**Ionisation energy and electron affinity for a set of sheets that contain selenium**

The following table summarises the ionisation energy and electron affinity of 7 sheets that contain selenium, each calculated with PBE0@PBE as implemented in GPAW. We did not relax the structures again. They had already been relaxed with r2SCAN+D3(BJ).

| crystal | form | ionisation energy (eV) | electron affinity (eV) |
|---|---|---|---|
| Zr2Se3S | single layer | 6.57 | 4.4 |
| SnSeS | 2 layers | 7.05 | 4.7 |
| WSe2 | 4 layers | 5.41 | 3.2 |
| InSe | 3 layers | 6.11 | 3.5 |
| HfSeS | single layer | 6.67 | 4.3 |
| WSeS | 4 layers | 5.06 | 3.0 |
| GaSe | 4 layers | 5.95 | 3.3 |

Looking down the table, one sees that the ionisation energy mostly follows the electron affinity: crystals with a larger electron affinity usually have a higher ionisation energy. A comparison of Zr2Se3S with HfSeS runs against this tendency: Zr2Se3S has a larger electron affinity (4.4 eV against 4.3 eV), and yet its ionisation energy, 6.57 eV, is lower than the 6.67 eV of HfSeS.